**Point defects in crystals that contain iron and their maximum atomic spin moment and maximum gap near the Fermi level**

We calculated the maximum atomic spin moment and maximum gap near the Fermi level of 7 point defects in crystals that contain iron. The method was r2SCAN+rVV10. The calculations ran in the unnamed code.

```
crystal,crystal structure,defect,max. spin moment of an atom (μB),max. gap near the Fermi level (eV)
La2AlFeO6,R-3,"Fe-on-La antisite, cell of 40 atoms",3.97,1.1
BiFeO3,R3c,"Rh-doped, cell of 40 atoms",3.88,1.5
CrFeO3,R-3,"Cr vacancy, cell of 39 atoms",3.81,0.5
AlFeO3,R32,"Mn-doped, cell of 40 atoms",3.78,1.0
FeCu2SnS4,Fmm2,"Ag-doped, cell of 32 atoms",3.20,0.5
LiLa2FeO6,R-3,"Hf-doped, cell of 40 atoms",2.38,1.0
FePS,P2_1/c,12.5% Si,1.07,0.2
```

The largest maximum gap near the Fermi level in the table belongs to Rh-doped BiFeO3, at 1.5 eV. The smallest belongs to FePS with 12.5% Si, at 0.2 eV. Crystals with a larger maximum gap near the Fermi level mostly have a larger maximum atomic spin moment as well. An exception is Hf-doped LiLa2FeO6. Its maximum gap near the Fermi level of 1.0 eV is larger than the 0.5 eV of the Cr vacancy in CrFeO3. Its maximum atomic spin moment of 2.38 μB is smaller than the 3.81 μB of the Cr vacancy in CrFeO3.